## Band gap on the k-point mesh and maximum atomic spin moment computed for a set of crystals that contain nickel

Using r2SCAN in VASP, we computed the band gap on the k-point mesh and maximum atomic spin moment of 8 crystals that contain nickel. The table summarizes these results. Structural relaxation preceded these calculations and used PBE+U. Zero stands for any gap under 0.1 eV. The mean atomic mass follows from the composition. It is not an output of the calculations.

```
crystal             gap on the k-point mesh (eV)  mean atomic mass (u)  max. spin moment of an atom (μB)
Ca4Fe7Ni2O17 (P1)                           0.00                 31.35                               4.0
Ni6MoO12 (R-3)                              0.00                 33.69                               1.1
Na3NiPdO4 (Cmcm)                            0.12                 33.12                               0.6
Cs2MnNi3F12 (R-3m)                          0.20                 40.27                               3.0
Fe2NiP2O8 (P2_1/c)                          0.88                 27.72                               3.6
Co4NiO5 (R-3m)                              0.95                 37.44                               2.6
NiAgPO4 (Pnma)                              1.50                 37.36                               1.7
VNiOF5 (P3_2)                               1.58                 27.58                               1.8
```

The band gap on the k-point mesh and the mean atomic mass show no clear relation in this table.